The table that follows gathers 10 crystals of space group R-3c that contain oxygen together with their lattice parameter c, density and band gap. The values are not measured but calculated, with PBEsol as implemented in GPAW 26.7.0.

| crystal | c (Å) | density (g/cm³) | band gap (eV) |
|---|---|---|---|
| MgCO3 | 14.925 | 3.005 | 5.0 |
| Sc2O3 | 14.128 | 3.977 | 4.2 |
| YAlO3 | 12.608 | 5.394 | 5.0 |
| SeO3 | 12.283 | 5.428 | 0.8 |
| ScCoO3 | 11.863 | 5.456 | 0.4 |
| SrNbO3 | 13.838 | 5.898 | 0.0 |
| NbCuO3 | 14.218 | 6.231 | 0.3 |
| BaSnO3 | 14.283 | 7.201 | 0.8 |
| LaCoO3 | 12.832 | 7.511 | 0.0 |
| TiBiO3 | 12.657 | 8.493 | 0.0 |

A higher density goes, in most cases, with a smaller band gap. A counterexample: BaSnO3 (density 7.201 g/cm³, band gap 0.8 eV) and SrNbO3 (density 5.898 g/cm³, band gap 0.0 eV). The density of BaSnO3 is higher, yet its band gap is larger. With a density of 5.394 g/cm³, YAlO3 is very close to ScCoO3 at 5.456 g/cm³. The band gap, on the other hand, is 5.0 eV for YAlO3 and 0.4 eV for ScCoO3.